Memo on maximum shift of a host atom and gap between filled and empty levels of point defects in crystals that contain chlorine

For 10 point defects in crystals that contain chlorine I calculated the maximum shift of a host atom and gap between filled and empty levels with PBEsol in the unnamed plane-wave code. The results are in the table that follows.

```
crystal     crystal structure                                                                      defect  max. shift of a host atom (Å)  gap between filled and empty levels (eV)
TlCl                rock salt                                                Tl vacancy, cell of 31 atoms                            0.1                                     0.000
Rb3Cr2Cl9            P6_3/mmc                                           Cr interstitial, cell of 29 atoms                            0.2                                     0.000
LiCl                     Immm  Cl interstitial, +1.5% biaxial strain in the (110) plane, cell of 55 atoms                            0.8                                     0.000
BaSrBiCl               P4/mmm                                            H interstitial, cell of 33 atoms                            0.4                                     0.000
K3I2Cl                   C2/m      I vacancy, +2.4% biaxial strain in the (11-20) plane, cell of 23 atoms                            0.0                                     0.000
Na6BrCl5                 C2/m                                  Cl vacancy (site 1 of 3), cell of 35 atoms                            0.0                                     0.249
PbCl2                    Pnma                                  Cl vacancy (3-fold site), cell of 23 atoms                            0.7                                     0.433
CdHClO                 P6_3mc                                           Cd interstitial, cell of 33 atoms                            2.2                                     0.737
NaLiAg2Cl4               Pmm2                                         Ag-on-Li antisite, cell of 32 atoms                            0.1                                     1.560
LaBi2ClO4              P4/mmm                                         La-on-Bi antisite, cell of 32 atoms                            0.2                                     1.787
```

There is no consistent pattern linking maximum shift of a host atom to gap between filled and empty levels among these entries.